The density of states near the Fermi level, distance to the site's neighbours and change in volume per atom of aluminium-doped crystals

We look at 14 aluminium-doped crystals in this table. The columns hold the density of states near the Fermi level, distance to the site's neighbours and change in volume per atom. Every value was calculated with the unnamed plane-wave code using PBEsol.

| crystal | crystal structure | defect | DOS within 0.4 eV of the Fermi level (states/eV per atom) | mean distance to neighbours (Å) | change in volume (%) |
|---|---|---|---|---|---|
| Si3Ge4C3 | R3m | Al-doped, cell of 30 atoms | 0.205 | 2.07 | 0.1 |
| Mo3Si5Ge | Fmm2 | Al-doped, cell of 27 atoms | 0.215 | 2.65 | 0.6 |
| Lu2Zn17 | R-3m | Al-doped, cell of 38 atoms | 0.215 | 2.59 | 0.3 |
| Ta2W2Si7Ge | Cm | Al-doped, cell of 48 atoms | 0.246 | 2.67 | 0.1 |
| In2Pt | antifluorite | Al-doped, cell of 24 atoms | 0.377 | 2.84 | 1.4 |
| Co3PdSi4 | R3 | Al-doped, cell of 32 atoms | 0.385 | 2.62 | 2.3 |
| Nb2GaC | P6_3/mmc | Al-doped, cell of 32 atoms | 0.391 | 2.97 | 0.1 |
| LaYZn5Pd5 | P3m1 | Al-doped, cell of 36 atoms | 0.431 | 2.66 | 0.3 |
| Th2Sn3Bi3 | R-3m | Al-doped, cell of 32 atoms | 0.572 | 3.34 | −0.7 |
| ThInNi | P-62m | Al-doped, cell of 27 atoms | 0.628 | 3.00 | −1.0 |
| Fe2Co3Ni3 | P-4m2 | Al-doped, cell of 32 atoms | 0.868 | 2.50 | 0.7 |
| FeCo2NiB2 | Cm | Al-doped, cell of 36 atoms | 0.972 | 2.48 | 0.4 |
| FeCo3Ni3Ge | P4mm | Al-doped, cell of 32 atoms | 1.036 | 2.49 | 0.4 |
| Co2B | I4/mcm | Al-doped, cell of 24 atoms | 1.071 | 2.25 | 4.6 |

For Al-doped Co2B the density of states near the Fermi level is 1.071 states/eV per atom. No crystal in the table goes above that. For Al-doped Si3Ge4C3 it is 0.205 states/eV per atom, and none goes below. In this table, knowing the density of states near the Fermi level of a crystal tells you little about its change in volume per atom. The two are not clearly linked. Now group the crystals. Take the 3 that contain iron. Their density of states near the Fermi level averages 0.959 states/eV per atom. For the rest, the average is 0.431 states/eV per atom.